### Calculated density, mean nearest-neighbour distance, shear modulus and bulk modulus of crystals of space group Cm

Listed below are 10 crystals of space group Cm together with their density, mean nearest-neighbour distance, shear modulus and bulk modulus, as calculated with PET-OMat-S using UPET 0.3.1.

```
crystal       density (g/cm³)  mean nearest-neighbour distance (Å)  shear modulus (GPa)  bulk modulus (GPa)
YSc2Al3N6                4.47                                 2.10                102.1              167.29
Co5Pt3Si8                8.73                                 2.31                 78.8              183.43
Al4AsP3                  2.66                                 2.39                 44.5               77.88
Al3Ga2Sb2As3             4.40                                 2.52                 34.6               56.36
TaNb2Co3                10.43                                 2.53                 33.4              186.19
Al5GaSb3P3               3.62                                 2.47                 31.4               58.09
Ni3Au2Sn2               11.34                                 2.55                 27.1              114.66
KScAl2Au2                6.61                                 2.70                 17.7               45.01
Ge4SnTe4S                5.62                                 2.75                 16.7               30.03
Cd4Te2SeS                5.29                                 2.70                 14.4               40.27
```

Among these crystals, Ge4SnTe4S has the largest mean nearest-neighbour distance, at 2.75 Å, and YSc2Al3N6 the smallest, at 2.10 Å. In general, a higher shear modulus goes with a smaller mean nearest-neighbour distance, although the trend is not strict. The trend does not hold for Al3Ga2Sb2As3 and Al5GaSb3P3. Although the shear modulus of Al3Ga2Sb2As3 is higher, at 34.6 GPa compared with 31.4 GPa, its mean nearest-neighbour distance is larger: 2.52 Å against 2.47 Å.